# Crystals of space group R-3m that contain nitrogen compared by density and volume per atom

Given: the density and volume per atom of 15 crystals of space group R-3m that contain nitrogen, as calculated with PBEsol in VASP. Only the mean atomic mass is taken from the formula. The calculations do not supply it.

\begin{tabular}{lrrr}
\hline
crystal & density (g/cm³) & volume per atom (Å³) & mean atomic mass (u) \\
\hline
Li3H3N2 & 1.85 & 5.83 & 6.5 \\
Mg2NCl & 2.94 & 13.84 & 24.5 \\
GeCN2 & 3.61 & 12.95 & 28.2 \\
Ti8N5O3 & 5.50 & 9.45 & 31.3 \\
Ca2BBrN2 & 3.03 & 18.14 & 33.1 \\
ZrTiN2 & 6.56 & 10.57 & 41.8 \\
ZrNbN2 & 7.94 & 11.09 & 53.0 \\
MgIn2N2 & 6.49 & 14.43 & 56.4 \\
CaIrN2 & 9.52 & 11.35 & 65.1 \\
TaCuN2 & 9.25 & 12.23 & 68.1 \\
Mo2N & 9.70 & 11.75 & 68.6 \\
Ba2N & 4.69 & 34.08 & 96.2 \\
HfTaN2 & 14.80 & 10.87 & 96.9 \\
TaN & 15.46 & 10.47 & 97.5 \\
Nb2BiN & 10.29 & 16.50 & 102.2 \\
\hline
\end{tabular}

TaN has the highest density in the table, 15.46 g/cm³. Li3H3N2 has the lowest density, 1.85 g/cm³. Crystals with a higher mean atomic mass mostly have a higher density.

Compare Ba2N and ZrNbN2: Ba2N has the higher mean atomic mass (96.2 u, 53.0 u), but the lower density (4.69 g/cm³, 7.94 g/cm³). Ba2N has the heavier atoms yet is the less dense of the two. The reason is that they take up more room: the volume per atom is 34.08 Å³ for Ba2N against 11.09 Å³ for ZrNbN2.